### Band gap and formation energy for a set of crystals of three elements

We calculated band gap and formation energy for 17 crystals of three elements. The method was PBE+D3(BJ), and the program was Quantum ESPRESSO. No calculation was needed for the mean atomic mass. The formula gives it.

| crystal | structure | mean atomic mass (u) | band gap (eV) | formation energy (eV/atom) |
|---|---|---|---|---|
| LiH2N | Pccn | 5.74 | 3.282 | −0.55 |
| B7SbN8 | Imm2 | 19.34 | 0.000 | −0.31 |
| Ca2HN | P-3m1 | 23.79 | 1.686 | −0.84 |
| CuSO3 | P2_1/m | 28.72 | 0.471 | −0.55 |
| B2SbN | Cmm2 | 39.35 | 0.000 | 0.63 |
| MgHgS10 | C2/m | 45.46 | 0.164 | −0.13 |
| MgCd2Cl6 | P-31m | 51.31 | 3.763 | −1.48 |
| Sb3AsO6 | P2_1 | 53.62 | 2.928 | −1.26 |
| Zn2PBr | P3m1 | 60.41 | 0.000 | −0.42 |
| ZnSn3O4 | I4mm | 60.69 | 1.276 | −1.25 |
| MgHgCl4 | P-4m2 | 61.12 | 2.359 | −1.27 |
| Al3B5Sb8 | Pm | 69.32 | 0.000 | 0.49 |
| ZnHg2S3 | C2 | 93.79 | 1.347 | −0.39 |
| AuBiO2 | P4mm | 109.49 | 0.000 | −0.35 |
| CdGeI6 | P312 | 118.31 | 0.000 | −0.58 |
| AgBiSe2 | P3m1 | 118.70 | 1.052 | −0.07 |
| SnPbSb2 | R3m | 142.36 | 0.000 | 0.18 |

On the whole, the formation energy drops as the band gap rises. The tendency does not hold for AgBiSe2 and CdGeI6. AgBiSe2 has a larger band gap (1.052 eV vs. 0.000 eV). Its formation energy is nonetheless higher (−0.07 eV/atom vs. −0.58 eV/atom). Averaged over the 3 crystals that contain boron, the band gap is 0.000 eV. The remaining crystals give 1.309 eV.

With PBE+D3(BJ), calculated band gaps tend to be smaller than measured ones.